## Computed mean nearest-neighbour distance and density of selected crystals that contain boron

We calculated the mean nearest-neighbour distance and density of 18 crystals that contain boron with optB88-vdW in CP2K, and the table summarizes the results. Keep in mind that the mean atomic mass is taken from the formula and is not an outcome of the calculations.

```
crystal           mean nearest-neighbour distance (Å)  mean atomic mass (u)  density (g/cm³)
WB (WC type)                                     2.28                  97.3             14.0
TaB2 (P6/mmm)                                    2.00                  67.5             12.2
BSb (P6_3/mmc)                                   2.16                  66.3              4.6
Ga5BAs2N4 (P3m1)                                 1.97                  47.1              5.5
AlBAs2 (P-4m2)                                   2.25                  46.9              4.2
AgBS2 (Pmc2_1)                                   2.03                  45.7              3.8
BAs (P6_3/mmc)                                   1.96                  42.9              3.8
InBN2 (P-4m2)                                    1.80                  38.4              6.2
CaSnB2O6 (R-3)                                   1.56                  27.6              4.1
AlBP2 (C2/m)                                     2.01                  24.9              2.8
YB6 (Pm-3m)                                      1.82                  22.0              3.7
BP (Fmm2)                                        1.85                  20.9              2.1
AlBPN (Cm)                                       1.74                  20.7              2.6
Al3B5P4N4 (Cm)                                   1.72                  19.7              2.7
MgScB4 (Immm)                                    2.02                  18.8              3.1
GaB4N5 (R3m)                                     1.58                  18.3              4.3
BPO4 (I-4)                                       1.49                  17.6              2.8
AlBN2 (P-4m2)                                    1.70                  16.5              3.3
```

- Crystals with a higher mean atomic mass mostly have a larger mean nearest-neighbour distance as well, though this is a tendency and not a strict rule.
- Compare InBN2 with MgScB4. Although InBN2 has the higher mean atomic mass (38.4 u versus 18.8 u), its mean nearest-neighbour distance of 1.80 Å is smaller than the 2.02 Å of MgScB4.
- Another exception is found for CaSnB2O6 and AlBPN. With 27.6 u, CaSnB2O6 has a higher mean atomic mass than AlBPN with 20.7 u, while the mean nearest-neighbour distance of CaSnB2O6 (1.56 Å) is smaller than that of AlBPN (1.74 Å).
- WB has the largest mean nearest-neighbour distance in the table (2.28 Å), and BPO4 the smallest (1.49 Å).

These results do not establish that every crystal listed can be made. Some exist only as computed structures.